The table lists ionisation energy, electron affinity, mean nearest-neighbour distance and energy above the bulk for 8 sheets that contain oxygen, calculated with vdW-DF-C09 in SIESTA 5.4.2.

| crystal | form | ionisation energy (eV) | electron affinity (eV) | mean nearest-neighbour distance (Å) | energy above the bulk (J/m²) |
|---|---|---|---|---|---|
| YIO | 2 layers | 6.30 | 2.894 | 2.60 | 0.3 |
| CrClO | 2 layers | 5.58 | 5.025 | 2.08 | 0.3 |
| PtO2 | 3 layers | 7.19 | 5.820 | 2.04 | 0.7 |
| ZnMoO4 | 2 layers | 7.75 | 5.145 | 1.85 | 0.6 |
| SnO | 2 layers | 4.42 | 3.450 | 2.26 | 0.6 |
| PbO | 4 layers | 4.08 | 2.738 | 2.35 | 0.4 |
| MgPb3O4 | 2 layers | 4.31 | 1.896 | 2.15 | 0.4 |
| MoO3 | 2 layers | 8.35 | 6.897 | 1.78 | 0.5 |

In most pairs, the crystal with the larger electron affinity has the smaller mean nearest-neighbour distance. An exception appears with YIO (electron affinity 2.894 eV, mean nearest-neighbour distance 2.60 Å) and MgPb3O4 (electron affinity 1.896 eV, mean nearest-neighbour distance 2.15 Å): the crystal with the larger electron affinity, YIO, has the larger mean nearest-neighbour distance. No crystal here exceeds the mean nearest-neighbour distance of YIO, which is 2.60 Å, and none falls below that of MoO3, which is 1.78 Å.